### Computed formation energy and density of states near the Fermi level for crystals of space group Fmm2

The table below collects the formation energy and density of states near the Fermi level for 8 crystals of space group Fmm2, computed with PBEsol in GPAW. Keep in mind that the mean atomic mass is not an output of the calculations, because the formula fixes it.

```
crystal    formation energy (eV/atom)  DOS within 0.2 eV of the Fermi level (states/eV per atom)  mean atomic mass (u)
W3Si4Ge2                      -0.2858                                                       0.12                    90
Ta3Si4Ge2                     -0.4146                                                       0.27                    89
Al4P2TeSe                     -0.1439                                                       0.31                    47
Al3InAu2                      -0.2031                                                       0.35                    98
Zn2Al3In                       0.0950                                                       0.38                    54
Ag2AuSb3                       0.1333                                                       0.44                   130
TiAlW                         -0.1588                                                       0.81                    86
Co5Cu3                         0.1468                                                       0.95                    61
```

Nothing in the table has a formation energy above that of Co5Cu3, 0.1468 eV/atom, or below that of Ta3Si4Ge2, -0.4146 eV/atom. On the whole, formation energy and density of states near the Fermi level go up together, in the sense that crystals whose formation energy is higher mostly have a higher density of states near the Fermi level. Take Zn2Al3In and TiAlW, though. The formation energy of Zn2Al3In is higher, 0.0950 eV/atom to -0.1588 eV/atom, but its density of states near the Fermi level, at 0.38 states/eV per atom, is lower than the 0.81 states/eV per atom of TiAlW.